For this table we took 13 crystals that contain niobium and ran r2SCAN calculations in VASP 6.6.1 to get their densities of states near the Fermi level. All the crystal structures had been relaxed beforehand with PBEsol, and those were the structures the calculations used. Mean atomic mass was taken straight from the formula rather than from the calculations.

\begin{tabular}{lrrr}
\hline
crystal & structure & mean atomic mass (u) & DOS within 0.2 eV of the Fermi level (states/eV per atom) \\
\hline
NbO2 & rutile & 42 & 0.466 \\
YNbBe2Si2 & P-3m1 & 43 & 0.192 \\
KLaNb2O6 & P4/mmm & 46 & 0.270 \\
NbCrMo2N4 & P-6m2 & 49 & 0.465 \\
NbWO5 & I4mm & 51 & 0.270 \\
ZrNbN2 & P-6m2 & 53 & 0.375 \\
NbGaNi2 & Heusler & 70 & 0.556 \\
Hf2TiNbSi4 & Pmmm & 76 & 0.482 \\
Nb2CoCuSn2 & P3m1 & 91 & 0.717 \\
NbWSe4 & Cmmm & 99 & 0.658 \\
NbReSi & P-62m & 102 & 0.637 \\
Ta3Nb3Si2 & R32 & 110 & 1.087 \\
NbWMo3 & Fmm2 & 113 & 0.466 \\
\hline
\end{tabular}

- As a tendency rather than a strict rule, the crystals with the higher mean atomic masses also had the higher densities of states near the Fermi level.
- Take NbWO5 and NbO2. NbWO5 had a higher mean atomic mass (51 u vs. 42 u) but a lower density of states near the Fermi level (0.270 states/eV per atom vs. 0.466 states/eV per atom), which went against the trend.
- Of all the crystals, Ta3Nb3Si2 had the highest density of states near the Fermi level, 1.087 states/eV per atom, and YNbBe2Si2 had the lowest density of states near the Fermi level, 0.192 states/eV per atom.
- Averaged over the 3 crystals that contain oxygen, the density of states near the Fermi level came to 0.335 states/eV per atom, and over the rest to 0.564 states/eV per atom.

Calculations like these did not tell us whether all of these crystals can be made, and some of them exist only on paper.